Calculated values of minimum direct gap, birefringence and Poisson's ratio for 15 crystals that contain zirconium are collected in the table. The calculations used PBEsol in VASP.

| crystal | structure | minimum direct gap (eV) | birefringence, extraordinary less ordinary index | Poisson's ratio |
|---|---|---|---|---|
| Zr2CN4 | P-3m1 | 2.2 | 0.30 | 0.408 |
| ZrCO4 | I4_1/amd | 4.5 | 0.16 | 0.280 |
| Sr2ZrHfO6 | P4/m | 3.6 | 0.02 | 0.242 |
| ZrHfSn2O8 | P-4m2 | 3.3 | 0.01 | 0.387 |
| ZrGeO4 | P4/nbm | 3.6 | 0.01 | 0.350 |
| ZrCoSb | half-Heusler | 1.8 | 0.00 | 0.262 |
| ZrGaAu | half-Heusler | 0.6 | 0.00 | 0.322 |
| MgZrTlIr | F-43m | 1.1 | 0.00 | 0.383 |
| CaZrO3 | cubic perovskite | 3.6 | 0.00 | 0.277 |
| Sr6ZrO8 | Fm-3m | 3.8 | 0.00 | 0.240 |
| Ba2ZrPbO6 | Fm-3m | 2.4 | 0.00 | 0.266 |
| SrZrO3 | cubic perovskite | 3.6 | 0.00 | 0.259 |
| ZrO2 | I4_1/amd | 4.1 | -0.05 | 0.404 |
| ZrHfGe2O8 | I-4 | 4.1 | -0.06 | 0.317 |
| ZrHf3O8 | I-42m | 4.4 | -0.11 | 0.333 |

In this table the minimum direct gap and the Poisson's ratio show no clear relation. On average, the Poisson's ratio is 0.247 for the 3 crystals that contain strontium and 0.332 for the others. As with any calculation of this kind, there is no indication of whether all these crystals can be made. Some exist only on paper.